Below are 15 elemental crystals with their elastic constant C11, volume per atom, elastic constant C12 and Young's modulus. Each value was computed in UPET at the PET-MAD-S 1.6 level.

\begin{tabular}{lrrrrr}
\hline
crystal & structure & C11 (GPa) & volume per atom (Å³) & C12 (GPa) & Young's modulus (GPa) \\
\hline
S & P3\_121 & 7.24 & 27.612 & 3 & 13 \\
Te & P3\_121 & 22.54 & 36.518 & 9 & 21 \\
Ca & fcc & 23.94 & 43.123 & 15 & 27 \\
Ca & bcc & 22.06 & 42.793 & 18 & 22 \\
Mg & bcc & 40.90 & 22.492 & 35 & 44 \\
Se & Pm-3m & 122.95 & 22.321 & 49 & 48 \\
Al & I4/mmm & 131.89 & 15.928 & 54 & 83 \\
Hf & hcp & 145.89 & 22.517 & 59 & 122 \\
Al & fcc & 115.25 & 15.930 & 68 & 83 \\
Ag & P6\_3/mmc & 130.13 & 17.461 & 68 & 82 \\
Ag & fcc & 107.10 & 17.463 & 72 & 81 \\
Ti & fcc & 94.56 & 17.731 & 82 & 56 \\
Cu & hcp & 211.05 & 11.452 & 118 & 131 \\
Rh & fcc & 388.28 & 13.751 & 163 & 367 \\
Ru & fcc & 381.25 & 13.591 & 192 & 382 \\
\hline
\end{tabular}

Of all entries, Ca (fcc) shows the largest volume per atom, 43.123 Å³. At the other end is Cu, with 11.452 Å³. In most cases, where the elastic constant C12 is higher, the volume per atom is smaller. The trend fails for Ti against Al (I4/mmm). Elastic constant C12: 82 GPa and 54 GPa. Volume per atom: 17.731 Å³ and 15.928 Å³. The volume per atom of Ti is larger despite the higher elastic constant C12.